**Formation energy, volume per atom and density for a set of crystals that contain oxygen**

The table below lists the formation energy, volume per atom and density of 15 crystals that contain oxygen, calculated with MACE-MPA-0+D3(BJ) in MACE. Keep in mind that the mean atomic mass is given by the formula. It is not an output of the calculations.

```
crystal               formation energy (eV/atom)  mean atomic mass (u)  volume per atom (Å³)  density (g/cm³)
ZnSn3O4 (Amm2)                            −1.380                    61                 17.98              5.6
SnSiO4 (I-4)                              −2.231                    35                 17.76              3.3
Mg2CdSn5O8 (Pm)                           −1.676                    55                 17.10              5.4
Ba4ZrHfTi2O12 (Amm2)                      −3.423                    55                 14.06              6.5
SrTaSbO6 (F-43m)                          −2.582                    54                 13.79              6.5
LaTaO4 (C2/c)                             −3.478                    64                 13.78              7.7
Ba2HfTiO6 (Fm-3m)                         −3.466                    60                 13.72              7.2
La2YAlO6 (P3m1)                           −3.276                    49                 13.66              6.0
KLaSn2O6 (Fm-3m)                          −2.295                    51                 13.45              6.3
SiGeN2O (Cc)                              −1.248                    29                 12.87              3.7
Zn5CdO6 (Cm)                              −1.488                    45                 12.80              5.8
Sr2TiSnO6 (I4/m)                          −2.949                    44                 12.66              5.7
Mg4ZnCdO6 (Cm)                            −2.336                    31                 12.58              4.1
LaAlO3 (Imma)                             −3.583                    43                 10.94              6.5
ZrSiO4 (Cmmm)                             −3.059                    31                 10.38              4.9
```

Crystals with a higher mean atomic mass tend to have a larger volume per atom as well. Not every pair fits. Take Ba2HfTiO6 (mean atomic mass 60 u, volume per atom 13.72 Å³) and SnSiO4 (mean atomic mass 35 u, volume per atom 17.76 Å³): Ba2HfTiO6 has the higher mean atomic mass, yet its volume per atom is smaller. Compare ZnSn3O4 and Ba2HfTiO6. Their mean atomic mass is almost equal, at 61 u and 60 u, while the volume per atom is 17.98 Å³ for ZnSn3O4 and 13.72 Å³ for Ba2HfTiO6.

Keep in mind that these results do not show whether every crystal here can actually be made, and some are known only from calculations.